The table below lists the distance to the site's neighbours and change in volume per atom of 19 point defects in crystals that contain selenium, all calculated with LDA in CP2K 2026.2.

| crystal | crystal structure | defect | mean distance to neighbours (Å) | change in volume (%) |
|---|---|---|---|---|
| Sn2TeSeS2 | P3m1 | 25% Ga, +1% biaxial strain in the (0001) plane | 2.91 | 2.0 |
| Se | C2 | 4.17% Bi, +2% biaxial strain in the (11-20) plane | 2.75 | 0.8 |
| Mo2Te3Se | P3m1 | As-doped, cell of 24 atoms | 2.55 | -2.5 |
| Sn3SeS5 | P3m1 | 5% Cl | 2.74 | 1.2 |
| Pb4Se3S | R-3m | Sb-doped, cell of 32 atoms | 3.01 | 0.3 |
| Sb2TeSe2 | R3m | Cl-doped, +3% biaxial strain in the (0001) plane, cell of 35 atoms | 2.94 | -0.6 |
| Cd3SeS2 | Cmc2_1 | 5.56% Al | 2.35 | -0.3 |
| ZnCu2GeSe4 | I-4 | Al-doped, cell of 32 atoms | 2.41 | 1.0 |
| TiMoSeS3 | P3m1 | Cl-doped, cell of 24 atoms | 2.48 | 0.9 |
| Sn3Se4S2 | P-3m1 | Cl-doped, cell of 36 atoms | 2.77 | 0.0 |
| GaIn3Te2Se2 | P3m1 | 25% I | 3.07 | -1.4 |
| Sn4Te3Se | C2/m | 25% Al | 2.85 | -6.1 |
| CdHgTeSe | P3m1 | 11.1% Cl | 2.86 | 1.2 |
| MoSe2 | P6_3/mmc | Br-doped, cell of 24 atoms | 2.60 | -0.4 |
| ZrSe2 | CdI2 type | Al-doped, cell of 27 atoms | 2.57 | -0.8 |
| InTlSe2 | I4/mcm | 12.5% Mg | 3.27 | -0.4 |
| TiSn3Se8 | P-3m1 | Bi-doped, cell of 36 atoms | 2.82 | 0.7 |
| ZnHg3Se2S2 | Pmm2 | Br-doped, cell of 32 atoms | 2.84 | 1.7 |
| Ga2TeSe | R3m | 14.3% Bi, −1.2% biaxial strain in the (0001) plane | 2.65 | -0.7 |

As for the change in volume per atom, the two ends of the range are marked by Sn2TeSeS2 with 25% Ga with 2.0 % and by Sn4Te3Se with 25% Al with -6.1 %. If you compare the change in volume per atom with the distance to the site's neighbours, you will not find a consistent pattern in this table.